The following table gathers calculated values of the lattice parameter a, heat capacity at 300 K, elastic constant C12 and elastic constant C13 for 13 crystals of space group P-42m. All of them come from PET-OMAD-S calculations carried out in UPET.

| crystal | a (Å) | isobaric heat capacity at 300 K (J/(K·mol of atoms)) | C12 (GPa) | C13 (GPa) |
|---|---|---|---|---|
| Li2HgI4 | 6.295 | 24.97 | 7.88 | 10.55 |
| Ag2HgI4 | 6.350 | 24.70 | 9.78 | 12.19 |
| Cu2HgI4 | 6.005 | 24.47 | 19.98 | 17.29 |
| AlGaIn2Sb4 | 6.310 | 23.79 | 33.03 | 33.98 |
| In4SbAs2P | 6.151 | 23.69 | 41.36 | 41.70 |
| AlGaIn2As4 | 5.867 | 23.38 | 47.27 | 46.07 |
| AlGa2InAs4 | 5.771 | 23.27 | 45.87 | 46.95 |
| Ga4SbAs2P | 5.722 | 23.23 | 43.71 | 45.47 |
| Al4SbAs2P | 5.743 | 22.05 | 49.46 | 50.44 |
| AlGa2InP4 | 5.550 | 21.92 | 58.43 | 59.23 |
| Al2GaInP4 | 5.570 | 21.60 | 60.71 | 60.22 |
| AlGaIn2N4 | 4.684 | 18.32 | 129.48 | 125.99 |
| Al2GaInN4 | 4.563 | 17.27 | 131.05 | 140.49 |

- Crystals with a higher elastic constant C13 mostly show a lower heat capacity at 300 K, even if a few do not follow this pattern.
- A counterexample is provided by AlGaIn2As4 and Ga4SbAs2P. With an elastic constant C13 of 46.07 GPa, AlGaIn2As4 lies above Ga4SbAs2P at 45.47 GPa, but its heat capacity at 300 K, at 23.38 J/(K·mol of atoms), is higher than the 23.23 J/(K·mol of atoms) found for Ga4SbAs2P.
- The heat capacity at 300 K spans a range from 17.27 J/(K·mol of atoms) for Al2GaInN4 to 24.97 J/(K·mol of atoms) for Li2HgI4.